A table of formation energies for crystals that contain niobium

Below you will find 7 crystals that contain niobium, together with their formation energies. These numbers were calculated using GPAW and LDA. Only the mean atomic mass column was not calculated in this way: it is taken from the formula.

| crystal | mean atomic mass (u) | formation energy (eV/atom) |
|---|---|---|
| Ta3NbPt2 (Pmc2_1) | 171 | -0.3377 |
| TaNb3Co8 (P-4m2) | 78 | -0.2640 |
| TiNbMn2Fe2 (Cmc2_1) | 60 | -0.3169 |
| Nb2MoN3 (P-6m2) | 54 | -1.2927 |
| TiNbN2 (P3m1) | 42 | -1.3631 |
| TiNbSi4 (Amm2) | 42 | -0.5772 |
| NbO2 (fluorite) | 42 | -2.7926 |

- Of the crystals in the table, TaNb3Co8 has the highest formation energy, at -0.2640 eV/atom, and NbO2 has the lowest, at -2.7926 eV/atom.
- There is a tendency here: the higher the mean atomic mass, the higher the formation energy. It does not hold for every pair.
- Compare Ta3NbPt2 with TaNb3Co8. Although Ta3NbPt2 has the higher mean atomic mass of the two (171 u and 78 u), its formation energy of -0.3377 eV/atom is lower than the -0.2640 eV/atom of TaNb3Co8.